## Properties of crystals that contain gallium: band gap and effective electron mass

This table collects calculated band gap and effective electron mass for 11 crystals that contain gallium. All values come from vdW-DF-cx calculations carried out in SIESTA.

```
crystal,band gap (eV),electron mass (mₑ)
Lu2AlGaO6 (Cm),3.119,0.3
AlGa3B2N6 (Amm2),2.184,0.3
GaInSe2 (P6_3mc),0.344,0.1
ScGaCu2O4 (P-3m1),1.006,0.5
Ga3Os (P4_2/mnm),0.660,0.6
Sc2GaInO6 (R3),3.021,0.4
SrGa2Se4 (Cccm),1.792,0.3
GaBN2 (P-6m2),1.438,0.8
MgZnAl2Ga2O8 (Imm2),3.397,0.3
AlGaB2N4 (Amm2),3.085,0.5
GaAlAs2 (Cm),0.913,0.1
```

Across the table, the band gap does not follow the effective electron mass in any evident way. At one end of the range stands MgZnAl2Ga2O8, with a band gap of 3.397 eV. At the other stands GaInSe2, with 0.344 eV.